# The work function, band gap and net spin moment per atom of films with (010) faces

Listed below are 11 films with (010) faces together with their work function, band gap and net spin moment per atom, as calculated with r2SCAN using the unnamed plane-wave code.

| crystal | crystal structure | film | work function (eV) | band gap (eV) | net moment per atom (μB) |
|---|---|---|---|---|---|
| InMoO4(010) | Cmmm | 6.8 Å | 5.13 | 0.0 | 0.17 |
| HfVO4(010) | Cmmm | 9.9 Å | 5.14 | 0.0 | 0.17 |
| Ba3IrSeO5(010) | – | 12 Å, Se at the surface | 4.00 | 0.0 | 0.20 |
| Ba3IrSO5(010) | – | 12 Å, S at the surface | 3.87 | 0.0 | 0.20 |
| Nb2Cu3O8(010) | P-1 | 9.6 Å | 3.44 | 0.0 | 0.23 |
| Nb2VWO8(010) | Cmm2 | 6.8 Å | 4.85 | 0.0 | 0.25 |
| Ti2TaVSi4(010) | – | 10 Å, V at the surface | 4.21 | 0.0 | 0.31 |
| TiRuO4(010) | Cmmm | 13.2 Å | 5.99 | 0.0 | 0.33 |
| Ti2CrN3(010) | Immm | 8.3 Å | 3.17 | 0.0 | 0.42 |
| GdYGe2(010) | Amm2 | 4.3 Å | 3.65 | 0.0 | 2.11 |
| Fe6Co5Ni(010) | Cmmm | 17.8 Å | 4.87 | 0.0 | 2.33 |

No clear trend connects the work function with the net spin moment per atom among these crystals. Nb2VWO8(010) and Fe6Co5Ni(010) differ little in work function (4.85 eV and 4.87 eV) but markedly in net spin moment per atom (0.25 μB and 2.33 μB).